Crystals of space group P4/nmm: maximum zone-centre phonon frequency without LO shift and Debye temperature

The table holds calculated maximum zone-centre phonon frequency without LO shift and Debye temperature for 13 crystals of space group P4/nmm. The method was PET-OMAD-S, and the program was UPET.

```
crystal  max. phonon at Γ, no LO shift (cm⁻¹)  elastic Debye temperature (K)
WO3                                      1024                            510
LiBeP                                     615                            665
TaWN                                      615                            444
ScInN2                                    581                            599
VWN                                       575                            490
MoSiAs                                    445                            409
TiAl4Cu                                   352                            370
SrClF                                     305                            312
TaMo                                      253                            293
SrAgTeF                                   249                            215
ScCuAs2                                   232                            375
YCuAs2                                    217                            311
HfAu                                      152                            248
```

Sort the crystals by Debye temperature. The maximum zone-centre phonon frequency without LO shift then mostly grows as well. So a higher Debye temperature tends to mean a higher maximum zone-centre phonon frequency without LO shift. Not every pair follows the trend. Take ScCuAs2 and SrClF, with a Debye temperature of 375 K and 312 K. The maximum zone-centre phonon frequency without LO shift values are 232 cm⁻¹ and 305 cm⁻¹. So the maximum zone-centre phonon frequency without LO shift of ScCuAs2 is lower, against the trend.